### Minimum direct gaps across a set of crystals that contain lead

The following table summarises calculated minimum direct gaps for 6 crystals that contain lead, obtained with revPBE in Elk. All structures entering these calculations had previously been relaxed with PBEsol. Unlike the other columns, the mean atomic mass does not come from the calculations. It is fixed by the formula of each crystal.

```
crystal    structure  mean atomic mass (u)  minimum direct gap (eV)
CdPb2SeS2      P-3m1                111.65                    0.805
MgPb2SeS2      P-3m1                 96.97                    0.858
Pb2SeS        P4/mmm                131.36                    0.222
PbTe       rock salt                167.40                    0.759
La2SnPbO6        R-3                 69.97                    3.005
SnPbBi2O6        R-3                 83.99                    1.843
```

The minimum direct gap and the mean atomic mass broadly move in opposite directions. Where the minimum direct gap is larger, the mean atomic mass is usually lower. Comparing PbTe with Pb2SeS shows a departure from the tendency: PbTe has the larger minimum direct gap (0.759 eV versus 0.222 eV) but the higher mean atomic mass (167.40 u versus 131.36 u). Among all entries, the largest minimum direct gap is found for La2SnPbO6 and the smallest minimum direct gap for Pb2SeS, with values of 3.005 eV and 0.222 eV respectively. Averaged over the 3 crystals that contain sulfur, the minimum direct gap is 0.628 eV, compared with 1.869 eV for the others.